# Outward shift of the neighbours, defect formation energy and maximum shift of a host atom of point defects in crystals that contain phosphorus: calculated values

The table below gives the outward shift of the neighbours, defect formation energy and maximum shift of a host atom of 15 point defects in crystals that contain phosphorus, calculated with SevenNet-0 in SevenNet 0.13.0.

| crystal | crystal structure | defect | mean outward shift of neighbours (Å) | defect formation energy (eV) | max. shift of a host atom (Å) |
|---|---|---|---|---|---|
| Rb6AsP | P-6m2 | Rb vacancy (next to 3 As, 1 P and 7 Rb), cell of 23 atoms | −0.183 | 0.22 | 0.671 |
| TaNbAsP | Imm2 | Ta-on-Nb antisite, cell of 36 atoms | −0.007 | 0.22 | 0.011 |
| Al4Ga3AsP6 | R3m | Ga-on-Al antisite (site 3 of 4), cell of 56 atoms | 0.013 | 0.46 | 0.013 |
| AlInAsP | Cm | In-on-Al antisite (next to 1 As and 3 P), cell of 36 atoms | 0.158 | 0.67 | 0.164 |
| ZnGeAsP | R3m | Zn vacancy, cell of 27 atoms | −0.288 | 2.20 | 0.324 |
| Al2Ga3As3P2 | R3m | Ga-on-P antisite (next to 4 Al), cell of 30 atoms | 0.125 | 2.22 | 0.140 |
| Al2GaAs2P | P3m1 | Ga vacancy, cell of 23 atoms | −0.268 | 2.26 | 0.283 |
| AlGa2In2P5 | R3m | P vacancy (site 5 of 5), cell of 29 atoms | −0.250 | 2.31 | 0.784 |
| AlGa2P3 | I-4m2 | P vacancy (next to 2 Al and 2 Ga), cell of 29 atoms | −0.315 | 3.07 | 0.383 |
| Al5GaP6 | Cm | Al vacancy (site 2 of 5), cell of 35 atoms | −0.288 | 3.26 | 0.302 |
| Al3AsP2 | P3m1 | Al vacancy (next to 4 P), cell of 23 atoms | −0.236 | 3.38 | 0.323 |
| MgSnP2 | I-42d | Sn vacancy, cell of 31 atoms | −0.465 | 3.79 | 0.483 |
| Al5As2P3 | R3m | P vacancy (site 3 of 3), cell of 29 atoms | −0.321 | 3.80 | 0.527 |
| Y2PCl3 | P4/mmm | Cl vacancy (4-fold site), cell of 23 atoms | 0.087 | 4.28 | 0.087 |
| Hf2Si2PI | P4mm | Hf vacancy (next to 4 P and 4 Si), cell of 23 atoms | −0.117 | 4.71 | 0.227 |

The largest maximum shift of a host atom belongs to the P vacancy in AlGa2In2P5 (0.784 Å), and the smallest maximum shift of a host atom to the Ta-on-Nb antisite in TaNbAsP (0.011 Å). Crystals with a larger maximum shift of a host atom tend, on the whole, to have a smaller outward shift of the neighbours. This does not hold for the Rb vacancy in Rb6AsP and the Al vacancy in Al5GaP6. The maximum shift of a host atom of the Rb vacancy in Rb6AsP is larger, at 0.671 Å against 0.302 Å, but its outward shift of the neighbours is larger, at −0.183 Å against −0.288 Å. The tendency does not hold for the In-on-Al antisite in AlInAsP and the Ta-on-Nb antisite in TaNbAsP either. Of these two, the In-on-Al antisite in AlInAsP has the larger maximum shift of a host atom (0.164 Å versus 0.011 Å), and yet its outward shift of the neighbours of 0.158 Å is larger than that of the Ta-on-Nb antisite in TaNbAsP, which is −0.007 Å. I have treated the defects as neutral, and the energies are stated relative to the pure elements, with which atoms are exchanged.